For each of 7 point defects in crystals that contain aluminium, we calculated the density of states near the Fermi level, maximum atomic spin moment and change in volume per atom with r2SCAN+rVV10, using the unnamed code.

```
crystal     crystal structure                      defect  DOS within 0.4 eV of the Fermi level (states/eV per atom)  max. spin moment of an atom (μB)  change in volume (%)
Mn3Al10              P6_3/mmc  Co-doped, cell of 26 atoms                                                      0.380                             2.183                  −1.0
MnAl2FeRh4             P4/mmm  Co-doped, cell of 32 atoms                                                      0.232                             3.898                  −0.6
Al2Pt            antifluorite  Fe-doped, cell of 48 atoms                                                      0.387                             2.063                  −0.4
Al3NiCuPt                 R3m  Fe-doped, cell of 24 atoms                                                      0.457                             3.178                   0.8
Al3Co                  P4/mmm  Mn-doped, cell of 32 atoms                                                      0.431                             2.826                   1.1
AlNi7                   Fm-3m  Cd-doped, cell of 32 atoms                                                      0.988                             0.805                   1.7
AlFeCo2               Heusler  Cd-doped, cell of 32 atoms                                                      0.463                             2.966                   1.8
```

Crystals with a higher density of states near the Fermi level tend to have a larger change in volume per atom as well, though not without exceptions. Compare Co-doped Mn3Al10 and Co-doped MnAl2FeRh4. The density of states near the Fermi level of Co-doped Mn3Al10 (0.380 states/eV per atom) is higher than that of Co-doped MnAl2FeRh4 (0.232 states/eV per atom), but the change in volume per atom of Co-doped Mn3Al10 (−1.0 %) is smaller than that of Co-doped MnAl2FeRh4 (−0.6 %).